We consider 9 crystals of space group P-3m1 that contain nitrogen. Their formation energy and lattice parameter a were computed in VASP at the LAK level and are listed below.

```
crystal  formation energy (eV/atom)  a (Å)
TaMo3N4                      -0.541   2.89
VMo3N4                       -0.620   2.86
TaMoN2                       -0.658   2.92
TiMo3N4                      -0.729   2.88
Ca2HN                        -0.806   3.52
Zr2RuN3                      -1.164   3.31
Ca2NCl                       -1.719   3.62
Zr2HfN3                      -1.833   3.25
Ca2NF                        -2.127   3.47
```

The formation energy and the lattice parameter a tend to move in opposite directions. Where the formation energy is higher, the lattice parameter a is mostly smaller. Compare Ca2HN and Zr2HfN3. The formation energy of Ca2HN is higher, at -0.806 eV/atom against -1.833 eV/atom. Yet its lattice parameter a is larger: 3.52 Å against 3.25 Å. The 4 crystals that contain molybdenum have a mean lattice parameter a of 2.89 Å. For the others, the mean is 3.43 Å. Of all entries, Ca2NCl has the largest lattice parameter a (3.62 Å). At the other end stands VMo3N4, with 2.86 Å.